### Table of mean nearest-neighbour distance and work function for sheets that contain niobium

Calculated values of the mean nearest-neighbour distance and work function follow for 12 sheets that contain niobium. The method is r2SCAN, and the program is GPAW.

```
crystal   mean nearest-neighbour distance (Å)  work function (eV)
NbTe2                                    2.81               5.167
NbWTe4                                   2.77               5.005
NbMoTe4                                  2.77               5.060
Nb2PdTe6                                 2.72               4.850
Nb2Te3Se                                 2.69               5.275
NbMoSe4                                  2.55               5.667
NbSn3S8                                  2.53               5.919
Nb2MoS6                                  2.43               6.246
NbMoS4                                   2.43               6.204
TiNbMoS6                                 2.42               6.173
NbWS4                                    2.42               6.078
Nb2CO2                                   2.11               5.706
```

Highest value of work function: Nb2MoS6, 6.246 eV. Lowest value: Nb2PdTe6, 4.850 eV. The mean nearest-neighbour distance tends to fall as the work function rises. Nb2MoS6 and Nb2CO2 run against this tendency. Nb2MoS6 has the larger work function, 6.246 eV against 5.706 eV, but its mean nearest-neighbour distance, 2.43 Å, is larger than the 2.11 Å of Nb2CO2. Averaged over the 5 crystals that contain tellurium, the work function is 5.071 eV. Averaged over the others, it is 5.999 eV.